Table of minimum optical phonon frequency, elastic constant C13 and Young's modulus for crystals of space group R3m

For 9 crystals of space group R3m, the minimum optical phonon frequency, elastic constant C13 and Young's modulus were calculated with SevenNet-l3i5+D3(BJ), using SevenNet, and the results are collected in the following table. Unlike the other columns, the mean atomic mass is not calculated but taken from the formula.

| crystal | mean atomic mass (u) | min. optical phonon at Γ (cm⁻¹) | C13 (GPa) | Young's modulus (GPa) |
|---|---|---|---|---|
| Mg4Cd3Se3S4 | 57.11 | 19.95 | 38.1 | 38.63 |
| Zn4CdTe5 | 101.19 | 22.66 | 31.1 | 44.62 |
| ZnHgTeSe | 118.14 | 25.41 | 32.5 | 37.56 |
| Ga3In2SbAs4 | 86.03 | 27.37 | 38.9 | 58.05 |
| BiSb3S6 | 76.66 | 28.23 | 34.0 | 54.92 |
| ZnHgSeS | 94.25 | 32.96 | 42.6 | 38.40 |
| InBiPCl | 97.56 | 55.75 | 32.5 | 26.00 |
| ScInO3 | 41.55 | 106.65 | 81.8 | 147.17 |
| Si4GeC5 | 24.50 | 117.11 | 89.8 | 315.42 |

On the whole, the crystals with the higher Young's modulus are those with the lower mean atomic mass. Compare Zn4CdTe5 with ZnHgSeS. The Young's modulus is higher for Zn4CdTe5 (44.62 GPa, against 38.40 GPa), while the mean atomic mass of Zn4CdTe5 is higher (101.19 u, against 94.25 u). Of the crystals listed, Si4GeC5 has the highest Young's modulus, 315.42 GPa, and InBiPCl the lowest, 26.00 GPa.